### Crystals that contain selenium: band gaps

The band gaps given here for 17 crystals that contain selenium are computed values. They come from HSE06 calculations carried out with VASP 6.6.1. The geometries used here come from an earlier relaxation with PBEsol. The mean atomic mass in the table comes from the formula alone. No calculation was needed for it.

| crystal | band gap (eV) | mean atomic mass (u) |
|---|---|---|
| In2Se3 (Imm2) | 1.1 | 93 |
| Cd4TeSeS2 (Pmm2) | 1.4 | 90 |
| Al2GaInSe6 (P1) | 2.3 | 71 |
| MgPbTeSe (P3m1) | 1.5 | 110 |
| Zn2CdTe2Se (P3m1) | 1.2 | 96 |
| SnSeS (I4_1md) | 1.3 | 77 |
| MgCd4Te3Se2 (I-4m2) | 1.7 | 101 |
| Be3CdTe3Se (Pmm2) | 2.8 | 75 |
| Li4SeS (P4/mmm) | 3.9 | 23 |
| Zn4TeSe3 (P-43m) | 2.2 | 78 |
| TiSnSeO2 (Pmm2) | 0.0 | 56 |
| TiSiSe (P4/nmm) | 0.0 | 52 |
| Cu2SeS (P-6m2) | 0.0 | 60 |
| HfTa2PbSe8 (Cm) | 0.7 | 115 |
| HfSnSe3S (P1) | 0.3 | 94 |
| ZrSe (NiAs type) | 0.0 | 85 |
| Cd4TeSeS2 (P-4m2) | 1.5 | 90 |

The data give no sign of a systematic connection between band gap and mean atomic mass.